The table lists the mean nearest-neighbour distance and formation energy of 9 crystals that contain gallium, calculated with PBEsol in VASP. The mean atomic mass follows directly from each formula.

```
crystal,structure,mean nearest-neighbour distance (Å),mean atomic mass (u),formation energy (eV/atom)
GaFe3B,Pm-3m,2.0467,50,-0.077
ScGaGeO,R-3m,2.1668,51,-1.303
Al2Ga5InAs8,Pm,2.4606,70,-0.309
AlGa3Ru2,C2,2.5552,73,-0.506
Al3GaTe4,I422,2.8066,83,-0.207
La2MnGa6,Fm-3m,2.6451,83,-0.577
YScGaAu,P-43m,2.9528,100,-0.720
AlGa3TlSb5,R3m,2.6741,105,-0.037
LuGa2Pt,P4/mmm,2.8442,127,-0.726
```

As a rule, where the mean atomic mass is higher, the mean nearest-neighbour distance is larger too. Compare AlGa3TlSb5 with Al3GaTe4: mean atomic mass 105 u against 83 u, mean nearest-neighbour distance 2.6741 Å against 2.8066 Å. The mean atomic mass of AlGa3TlSb5 is higher, and still its mean nearest-neighbour distance is smaller. The mean nearest-neighbour distance is largest for YScGaAu and smallest for GaFe3B, at 2.9528 Å and 2.0467 Å. Not all of these crystals need be makeable, and calculations of this kind cannot tell. Some exist only on paper.